### Summary of band gap and formation energy for crystals of space group C2

Calculations with PBEsol, carried out in VASP, provide the band gap and formation energy of the 13 crystals of space group C2 listed below. The values of mean atomic mass were taken from the formulas and are not outputs of the calculations.

```
crystal      band gap (eV)  mean atomic mass (u)  formation energy (eV/atom)
KInP2O7                4.0                    30                       -2.20
Si3SnO8                3.5                    28                       -2.50
Na8TiSn3O12            2.8                    32                       -1.97
Sn3CO8                 1.1                    41                       -1.46
Na2BiSbO4              1.0                    55                       -1.50
Ag6HS2Cl               0.9                    75                       -0.06
B5Sb2AsN2              0.8                    40                        0.24
PtSn3Se2S6             0.8                    75                       -0.42
LiAgP2Te6              0.0                    94                       -0.03
HfNbN2                 0.0                    75                       -1.62
Ge4SnC                 0.0                    70                        0.45
TaGaAs                 0.0                   109                       -0.31
Co4RuMo3               0.0                    78                        0.10
```

The highest formation energy in the table belongs to Ge4SnC (0.45 eV/atom). The lowest belongs to Si3SnO8 (-2.50 eV/atom). The data indicate that formation energy and band gap tend to move in opposite directions. A higher formation energy is mostly accompanied by a smaller band gap. The tendency is not followed by Ag6HS2Cl and HfNbN2. Here Ag6HS2Cl has the higher formation energy, -0.06 eV/atom compared with -1.62 eV/atom, while its band gap of 0.9 eV is larger than the value of 0.0 eV for HfNbN2.